Below are effective hole mass and band gap for 7 crystals that contain tin. The values come from PBE+D3 calculations run in VASP 6.6.1. Structures come from an earlier relaxation with PBE.

```
crystal,structure,hole mass (mₑ),band gap (eV)
CsRb2Sn3I9,P-3m1,0.046,0.44
Cs2RbSn3I9,P-3m1,0.049,0.46
Hg2SnF6,P-31m,0.856,0.55
GeSnO3,R32,0.520,0.65
Cd2GeSnO6,R3,2.038,0.66
SnSiO4,Pmn2_1,1.623,1.73
Mg2GeSnO6,R3,2.078,2.37
```

Mg2GeSnO6 has the largest effective hole mass in the table, 2.078 mₑ. CsRb2Sn3I9 has the smallest, 0.046 mₑ. Crystals with a larger effective hole mass mostly have a larger band gap as well. The tendency does not always hold. For Hg2SnF6, the effective hole mass is larger than for GeSnO3 (0.856 mₑ against 0.520 mₑ), and still its band gap is smaller (0.55 eV against 0.65 eV). Averaged over the 4 crystals that contain oxygen, the effective hole mass comes to 1.565 mₑ. Over the others it comes to 0.317 mₑ. Compare Cd2GeSnO6 (effective hole mass 2.038 mₑ, band gap 0.66 eV) with Mg2GeSnO6 (effective hole mass 2.078 mₑ, band gap 2.37 eV). Close in the first, clearly apart in the second.